Change in volume per atom and distance to the site's neighbours of point defects in crystals that contain silicon

Below you will find 12 point defects in crystals that contain silicon with their change in volume per atom and distance to the site's neighbours, all of them computed with PBE in GPAW 26.7.0.

| crystal | crystal structure | defect | change in volume (%) | mean distance to neighbours (Å) |
|---|---|---|---|---|
| SiC | I-4m2 | Al-doped, +0.5% biaxial strain in the (001) plane, cell of 32 atoms | 0.57 | 2.00 |
| SiGe5N8 | I-4 | Sb-doped, cell of 28 atoms | 3.75 | 2.05 |
| ZnSiO3 | R32 | Sb-doped, cell of 40 atoms | 4.02 | 2.12 |
| Si3Ge | Fmm2 | 8.33% P | -0.69 | 2.40 |
| Si4Ge7Sn | Cm | 25% P | 0.13 | 2.43 |
| Si3Ge4Sn | Amm2 | Ga-doped, −2% biaxial strain in the (001) plane, cell of 32 atoms | -0.62 | 2.44 |
| SiGe3 | Cm | Al-doped, cell of 24 atoms | 0.53 | 2.46 |
| Si2Ge3Sn | P3m1 | 8.33% P | -0.50 | 2.49 |
| CaAl2Si2 | P-3m1 | Zn-doped, cell of 30 atoms | -0.04 | 2.55 |
| BaSi2 | Pnma | Ga-doped, cell of 24 atoms | 0.14 | 2.61 |
| WSi2 | I4/mmm | Mo-doped, cell of 27 atoms | -0.07 | 2.63 |
| SiGe | Pm | Bi-doped, cell of 24 atoms | 4.21 | 2.68 |

The change in volume per atom does not follow the distance to the site's neighbours in any obvious pattern here. Of all the crystals here, Bi-doped SiGe has the largest distance to the site's neighbours (2.68 Å), while Al-doped SiC has the smallest (2.00 Å).